None of the values in this table are measured. The Grüneisen parameter and shear modulus of these 16 crystals that contain magnesium come from PBEsol calculations carried out in VASP.

```
crystal         structure  Grüneisen parameter at 300 K  shear modulus (GPa)
Mg8GePb3            Pm-3m                           1.5                   27
MgTi3B8            P6/mmm                           1.3                  235
Mg2ZnTe3            I-4m2                           0.5                   14
Mg4H5F3              Imm2                           0.7                   38
MgZn3Te4            P-43m                           0.7                   19
Mg2SeS             P4/mmm                           1.8                   49
CaMgGe       half-Heusler                           1.3                   31
MgZnSe2                Cm                           0.5                   19
MgCd2Te2Se           P3m1                           0.4                   14
MgZn2Se2S           I-4m2                           0.7                   23
CaMgC2O6              R-3                           1.0                   46
MgZnO2                R3m                           0.7                   43
Mg2NiAgSb2          P-4m2                           1.7                   38
Mg8SiGe3            Pm-3m                           1.4                   43
Mg4Cu4Sn3Sb         P-43m                           1.7                   39
MgCdSe2              P3m1                           0.4                   14
```

You will see that Grüneisen parameter and shear modulus tend to rise together: where the Grüneisen parameter is larger, the shear modulus is mostly higher as well. A counterexample is Mg8GePb3, which has a larger Grüneisen parameter than MgZnO2 (1.5 against 0.7) and still a shear modulus that is lower (27 GPa against 43 GPa).